## Table of effective hole mass and minimum direct gap for crystals of three elements

The following table holds results for 10 crystals of three elements, namely their effective hole mass and minimum direct gap. These were computed with optB88-vdW in VASP 6.6.1. The crystal structures used here were relaxed beforehand with r2SCAN.

```
crystal          hole mass (mₑ)  minimum direct gap (eV)
AlPO4 (I-4)                4.55                      5.7
LiH2N (I-4)                4.26                      3.6
HfTi3O8 (Cmmm)             2.55                      2.0
Al7GaP8 (Pm)               0.42                      1.9
Y2AlN3 (Immm)              0.44                      1.2
CuRhO2 (R-3m)              2.09                      1.1
TiSiC2 (P6_3mc)            1.82                      1.1
Ga2InP3 (P3m1)             0.19                      0.8
Al2PN (Cm)                 0.45                      0.8
AlIn3N4 (Pm)               0.19                      0.4
```

Of the crystals in the table, AlPO4 has the largest minimum direct gap, at 5.7 eV, and AlIn3N4 has the smallest, at 0.4 eV. Across most of the table, the crystals with a larger minimum direct gap are also the ones with a larger effective hole mass. CuRhO2 and Al7GaP8 are one counterexample. The minimum direct gap of Al7GaP8 (1.9 eV) is larger than that of CuRhO2 (1.1 eV), but the effective hole mass of Al7GaP8 (0.42 mₑ) is smaller than that of CuRhO2 (2.09 mₑ). The 3 crystals that contain oxygen have a mean minimum direct gap of 2.9 eV, against 1.4 eV for the rest.